Survey of germanium-doped crystals that contain phosphorus: distance to the site's neighbours, change in volume per atom and maximum gap near the Fermi level

Below are 11 germanium-doped crystals that contain phosphorus with their distance to the site's neighbours, change in volume per atom and maximum gap near the Fermi level. Every value comes from an r2SCAN calculation in the unnamed plane-wave code.

```
crystal	crystal structure	defect	mean distance to neighbours (Å)	change in volume (%)	max. gap near the Fermi level (eV)
Na3InP2O8	C2/m	Ge-doped, cell of 56 atoms	1.75	1.5	3.4
Ag5PS4Cl2	Amm2	Ge-doped, cell of 48 atoms	2.22	0.6	1.7
Al3As2P	P3m1	Ge-doped, cell of 24 atoms	2.46	1.4	1.4
Al4GaInAs2P4	C2	Ge-doped, cell of 36 atoms	2.48	0.2	1.4
Ga2AsP	P-4m2	Ge-doped, cell of 32 atoms	2.40	0.1	1.4
Al4Ga3AsP6	R3m	Ge-doped, cell of 42 atoms	2.41	0.2	1.0
Al3GaSb2AsP	Pm	Ge-doped, cell of 32 atoms	2.47	-1.4	0.9
Al4SbAs2P	P-42m	Ge-doped, cell of 32 atoms	2.47	0.9	0.8
GaInAsP	C222	Ge-doped, −2.4% biaxial strain in the (110) plane, cell of 32 atoms	2.46	0.7	0.5
In7As4P3	R3	Ge-doped, cell of 28 atoms	2.60	0.1	0.4
In3CuP2Te2	P-4m2	Ge-doped, cell of 32 atoms	2.58	0.7	0.4
```

Averaged over the 8 crystals that contain arsenic, the maximum gap near the Fermi level is 1.0 eV. For the remaining crystals it is 1.8 eV. There is a tendency for the distance to the site's neighbours to be smaller in crystals whose maximum gap near the Fermi level is larger. Compare Ge-doped Al4GaInAs2P4 with Ge-doped GaInAsP: a larger maximum gap near the Fermi level for Ge-doped Al4GaInAs2P4 (1.4 eV against 0.5 eV) comes with a larger distance to the site's neighbours (2.48 Å against 2.46 Å).